**Crystals of space group P6_3/mmc that contain sulfur and their mean nearest-neighbour distance and formation energy**

The table below lists the mean nearest-neighbour distance and formation energy of 6 crystals of space group P6_3/mmc that contain sulfur. All values were calculated with PBEsol in VASP.

| crystal | mean nearest-neighbour distance (Å) | formation energy (eV/atom) |
|---|---|---|
| Hf2SN2 | 2.2335 | -1.919 |
| Zr2SN2 | 2.2566 | -1.867 |
| Nb2SN | 2.2745 | -1.075 |
| NbPbS2 | 2.5673 | -0.983 |
| Hf2S | 2.5934 | -1.118 |
| InAgS2 | 2.6616 | -0.347 |

The formation energy ranges from -1.919 eV/atom for Hf2SN2 to -0.347 eV/atom for InAgS2. Where the formation energy is higher, the mean nearest-neighbour distance is mostly larger too. Nb2SN and Hf2S run against this tendency. Nb2SN has the higher formation energy (-1.075 eV/atom against -1.118 eV/atom), yet its mean nearest-neighbour distance is smaller (2.2745 Å against 2.5934 Å).